# The density and mean nearest-neighbour distance of crystals that contain aluminium

For this part of the work we calculated the density and mean nearest-neighbour distance of 13 crystals that contain aluminium, using SevenNet-0 as implemented in SevenNet, and the results are collected in the table below. We list the mean atomic mass only for reference, since it follows from the chemical formula and not from the calculations.

```
crystal     structure  mean atomic mass (u)  density (g/cm³)  mean nearest-neighbour distance (Å)
Al4As3N         I-42m                    43            3.696                                 2.16
Al2CuAg            Cm                    56            6.162                                 2.61
Al2O3            R-3c                    20            3.867                                 1.87
ScZn2Al3O8       R-3m                    27            4.413                                 1.95
LaAl2BiO6         R32                    50            7.459                                 2.03
Al2InN3          C2/m                    35            5.709                                 2.08
AlGaInN3           Cm                    42            5.533                                 1.97
Al3Si5N9O        Pbcm                    20            3.205                                 1.73
LiAlPb2O6        Pmm2                    54            6.474                                 2.02
ScAlN2           Imma                    25            4.113                                 2.12
Al2CoRh        P4/mmm                    54            7.073                                 2.52
AlGa3As2N2         Cm                    52            4.896                                 2.08
AlGaBSb3         P3m1                    79            5.185                                 2.48
```

In most cases, the crystals whose mean nearest-neighbour distance is larger are also those whose mean atomic mass is higher. The comparison between ScAlN2 and LiAlPb2O6 runs the other way. Although the mean nearest-neighbour distance of ScAlN2 is larger, at 2.12 Å against 2.02 Å, its mean atomic mass is lower, at 25 u against 54 u. Among these crystals, Al2CuAg has the largest mean nearest-neighbour distance, at 2.61 Å, while Al3Si5N9O has the smallest, at 1.73 Å.

These results leave open whether every one of the crystals can be produced, since some of them exist only as calculated structures.